Using PBE as implemented in VASP 6.6.1, the gap between filled and empty levels and change in volume per atom were calculated for 7 point defects in crystals that contain oxygen. The results are shown below.

```
crystal	crystal structure	defect	gap between filled and empty levels (eV)	change in volume (%)
Si2N2O	Cmc2_1	Sb-doped, cell of 30 atoms	0.442	3.4
ZrO2	P2_1/c	6.25% N	0.449	0.6
GaBO3	R-3c	4.17% N	1.476	0.6
Zn3Ga2O6	R3m	5.56% N	0.070	0.3
ZrTiGe2O8	Immm	Al-doped, cell of 36 atoms	0.000	-0.2
PbTiO3	P4mm	5.56% N	0.000	-0.7
MgZn2Cd2O5	R3m	Cu-doped, cell of 30 atoms	0.000	-2.5
```

An almost equal gap between filled and empty levels does not guarantee a similar change in volume per atom. Sb-doped Si2N2O and ZrO2 with 6.25% N have gaps between filled and empty levels of 0.442 eV and 0.449 eV, yet changes in volume per atom of 3.4 % and 0.6 %. Crystals with a larger gap between filled and empty levels mostly have a larger change in volume per atom as well. Check GaBO3 with 4.17% N and Sb-doped Si2N2O for yourself. GaBO3 with 4.17% N has the larger gap between filled and empty levels (1.476 eV, against 0.442 eV for Sb-doped Si2N2O), yet its change in volume per atom (0.6 %) is smaller than that of Sb-doped Si2N2O (3.4 %).